For this entry we calculated the elastic constant C12 and estimated Vickers hardness of 10 crystals of space group P3m1, using MACE-MPA-0 as implemented in MACE.

\begin{tabular}{lrr}
\hline
crystal & C12 (GPa) & estimated Vickers hardness (GPa) \\
\hline
In3SbAsP & 36 & 2.8 \\
Ga3SbAs2 & 33 & 4.0 \\
Al6As3P2N & 74 & 4.2 \\
AlGa3SbAs3 & 41 & 4.2 \\
GaInP2 & 52 & 4.8 \\
Al2Ga6As7P & 55 & 5.1 \\
AlGa2As3 & 50 & 5.1 \\
Al2Ga4As5P & 58 & 5.3 \\
Al3In3As2N4 & 76 & 5.8 \\
GaB2P3 & 63 & 7.0 \\
\hline
\end{tabular}

There is a rough trend in the table: a higher estimated Vickers hardness mostly comes with a higher elastic constant C12. Take Al2Ga6As7P (estimated Vickers hardness 5.1 GPa, elastic constant C12 55 GPa) and Al6As3P2N (estimated Vickers hardness 4.2 GPa, elastic constant C12 74 GPa). The first has the higher estimated Vickers hardness, but its elastic constant C12 is lower, which goes against the trend.